Crystals that contain tellurium, minimum direct gaps

I calculated the minimum direct gaps of 6 crystals that contain tellurium with PBEsol in Quantum ESPRESSO, and the table below lists the results. The mean atomic mass is not a result of the calculations. It follows directly from the formula.

| crystal | structure | mean atomic mass (u) | minimum direct gap (eV) |
|---|---|---|---|
| MgPb3Te2Se2 | P3m1 | 132.38 | 1.04 |
| Mg2ZnCd2Te5 | R3m | 97.68 | 1.03 |
| Ca4Te3Se | P-4m2 | 77.76 | 2.35 |
| HfTeO4 | Cmmm | 61.68 | 1.77 |
| KLiTe | P4/nmm | 57.88 | 2.49 |
| KTeCN | Pbcm | 48.18 | 2.59 |

Of all entries, KTeCN comes out with the largest minimum direct gap (2.59 eV), while Mg2ZnCd2Te5 has the smallest (1.03 eV). There is a tendency for the mean atomic mass to be lower in crystals whose minimum direct gap is larger, but it does not hold for every pair. MgPb3Te2Se2 does not fit this: its minimum direct gap is larger than that of Mg2ZnCd2Te5 (1.04 eV against 1.03 eV), yet its mean atomic mass is higher (132.38 u against 97.68 u). MgPb3Te2Se2 and Mg2ZnCd2Te5 have nearly the same minimum direct gap (1.04 eV and 1.03 eV), but clearly different values of mean atomic mass: 132.38 u and 97.68 u.